Using the unnamed code with LDA, we calculated the mean nearest-neighbour distance and density of 6 crystals of space group R-3m that contain germanium, and the results are collected in the table. The mean atomic mass needs no calculation beyond the formula itself.

```
crystal     mean nearest-neighbour distance (Å)  mean atomic mass (u)  density (g/cm³)
Ge2SeS3                                   2.422                 53.40              4.6
Ge3SnSe2S6                                2.438                 57.24              4.7
TiGe                                      2.695                 60.25              6.5
GeSnN2                                    2.277                 54.84              7.3
LaMn2Ge                                   2.436                 80.35              7.3
LaCo2Ge                                   2.447                 82.35              8.1
```

Sorting by mean atomic mass shows a tendency: the higher the mean atomic mass, the larger the mean nearest-neighbour distance, with some departures. For GeSnN2 (mean atomic mass 54.84 u, mean nearest-neighbour distance 2.277 Å) and Ge2SeS3 (mean atomic mass 53.40 u, mean nearest-neighbour distance 2.422 Å), the tendency fails: the higher mean atomic mass belongs to GeSnN2, yet its mean nearest-neighbour distance is smaller.